## Crystals of space group C2: Poisson's ratio, volume per atom and Young's modulus

For 11 crystals of space group C2 we calculated Poisson's ratio, volume per atom and Young's modulus with MACE-MPA-0, using MACE, and collected the results in the table.

| crystal | Poisson's ratio | volume per atom (Å³) | Young's modulus (GPa) |
|---|---|---|---|
| HfTiSi2Ge2 | 0.24 | 16.00 | 216 |
| ZrTiSi3Ge | 0.24 | 15.71 | 215 |
| ZrTa2Si4Ge2 | 0.24 | 15.53 | 290 |
| Li4AlGa3O8 | 0.28 | 11.53 | 116 |
| CoNiCu | 0.30 | 11.26 | 213 |
| Zn3SiGe2P6 | 0.30 | 20.28 | 92 |
| La2TaNbO8 | 0.32 | 14.20 | 118 |
| Mg2Ge2AsP3 | 0.35 | 23.03 | 62 |
| GaB6As | 0.37 | 10.78 | 90 |
| Cu4PdSn | 0.37 | 14.14 | 92 |
| GaIn10Sn | 0.47 | 26.70 | 7 |

Crystals with a higher Poisson's ratio mostly have a lower Young's modulus. Compare CoNiCu with Li4AlGa3O8. With 0.30, CoNiCu has a higher Poisson's ratio than Li4AlGa3O8 (0.28), and still its Young's modulus of 213 GPa is higher than that of Li4AlGa3O8, which is 116 GPa. The 4 crystals that contain silicon have a mean Poisson's ratio of 0.26. The others average 0.35.